For 9 crystals of three elements, the table shows minimum optical phonon frequency and mean nearest-neighbour distance. These are results of PET-MAD-S 1.6 calculations run in UPET.

```
crystal          structure  min. optical phonon at Γ (cm⁻¹)  mean nearest-neighbour distance (Å)
Li2HCl                R-3m                            178.7                                 2.32
Ti2CO2               I-4m2                            170.8                                 1.88
Cu2PtRh               P4mm                            103.8                                 2.56
TiAl2Cu               P3m1                             88.4                                 2.65
KPtF3     cubic perovskite                             65.9                                 2.34
AlIn2Sb3              P3m1                             24.9                                 2.75
CdPbTe2              P-4m2                             20.9                                 2.93
MgPbSe2               P3m1                            -29.1                                 2.67
TiNbAl4                 P2                           -100.2                                 2.71
```

Crystals with a higher minimum optical phonon frequency mostly have a smaller mean nearest-neighbour distance. One exception: AlIn2Sb3 has a higher minimum optical phonon frequency than MgPbSe2, 24.9 cm⁻¹ against -29.1 cm⁻¹, but a larger mean nearest-neighbour distance, 2.75 Å against 2.67 Å. The table lists imaginary frequencies as negative values. Where one appears, the structure is not stable in this form.